For this exercise we take 7 crystals that contain phosphorus and tabulate their minimum direct gaps, values that were calculated with PBE+D3(BJ) using GPAW. Before these calculations, the structures were relaxed with PBE, a different method. The mean atomic mass is simply obtained from the formula of each crystal, not from the calculations.

| crystal | minimum direct gap (eV) | mean atomic mass (u) |
|---|---|---|
| InP (wurtzite) | 0.5 | 72.90 |
| Al2Ga3As3P2 (Imm2) | 1.3 | 54.98 |
| AlB5P6 (Cm) | 1.6 | 22.24 |
| NaBiP2Se6 (P2_1) | 1.8 | 76.77 |
| KBiP2Se6 (P2_1) | 1.9 | 78.39 |
| RbBiP2Se6 (P2_1) | 1.9 | 83.02 |
| CsBiP2Se6 (P2_1) | 2.0 | 87.77 |

Broadly speaking, the crystals with a higher mean atomic mass are also those with a larger minimum direct gap, though the link is a tendency rather than a rule. InP and AlB5P6 go against this tendency. InP has the higher mean atomic mass (72.90 u against 22.24 u), yet its minimum direct gap is smaller: 0.5 eV against 1.6 eV. For the 4 crystals that contain selenium, the minimum direct gap averages 1.9 eV, whereas the remaining crystals have a mean of 1.1 eV.

We should add that calculations like these do not establish that all of the crystals can be made. Some of them exist only on paper.